For 9 crystals that contain lanthanum, the density, elastic constant C13, formation energy and elastic constant C12 are given in the following table. The values were obtained from calculations with MACE-MPA-0 in MACE.

```
crystal	structure	density (g/cm³)	C13 (GPa)	formation energy (eV/atom)	C12 (GPa)
La2AgAu4Pb	R-3m	11.9	54.8	-0.6329	60.3
LiLaAu4Ge4	P4mm	9.5	63.4	-0.3625	47.1
LaErO3	P3m1	7.8	77.6	-3.6222	137.5
CaLa2CdAg4	P4/mmm	7.0	38.1	-0.2954	35.1
La4Zr2HfO12	R-3	6.9	89.7	-3.6198	134.1
La7Co3	P6_3mc	6.9	31.4	-0.1267	33.9
LaTiTeO2	P4/mmm	6.1	12.4	-1.8809	156.3
La2YScO6	P3m1	5.8	78.9	-3.5239	167.2
LaSi2Ge2	P-3m1	5.2	49.0	-0.2339	68.2
```

When the crystals are compared in pairs, the one with the higher formation energy usually has the lower elastic constant C13. The trend does not hold everywhere. Compared with LaTiTeO2, LaSi2Ge2 has a higher formation energy (−0.2339 eV/atom against −1.8809 eV/atom), but its elastic constant C13 is higher (49.0 GPa against 12.4 GPa). Of all crystals in the table, La4Zr2HfO12 has the highest elastic constant C13, 89.7 GPa, while LaTiTeO2 has the lowest elastic constant C13, 12.4 GPa.